The table lists the work function and density of states near the Fermi level of 7 films with (10-10) faces, which we calculate with PBE in GPAW. The structures come from a prior relaxation with PBEsol.

```
crystal         crystal structure                    film  work function (eV)  DOS within 0.2 eV of the Fermi level (states/eV per atom)
Al3Cu(10-10)                P-3m1                   9.7 Å               4.037                                                        0.3
SiC(10-10)              NiAs type                  12.4 Å               5.909                                                        0.3
AlCu(10-10)                  R-3m                   4.0 Å               4.377                                                        0.5
CdAuSn2(10-10)              P-3m1                   3.9 Å               4.207                                                        0.5
SrMg2(10-10)             P6_3/mmc                  11.1 Å               2.773                                                        0.9
Ti2Ga(10-10)                    –  8 Å, Ga at the surface               3.864                                                        1.6
Y(10-10)                      hcp                  15.6 Å               3.288                                                        1.9
```

The density of states near the Fermi level mostly decreases as the work function increases: a larger work function usually comes with a lower density of states near the Fermi level. The tendency does not hold for AlCu(10-10) and Al3Cu(10-10). With a work function of 4.377 eV, AlCu(10-10) exceeds Al3Cu(10-10) (4.037 eV) in this respect, but its density of states near the Fermi level of 0.5 states/eV per atom is higher than that of Al3Cu(10-10), which is 0.3 states/eV per atom. Of all crystals listed, SiC(10-10) shows the largest work function, at 5.909 eV, while SrMg2(10-10) shows the smallest, at 2.773 eV.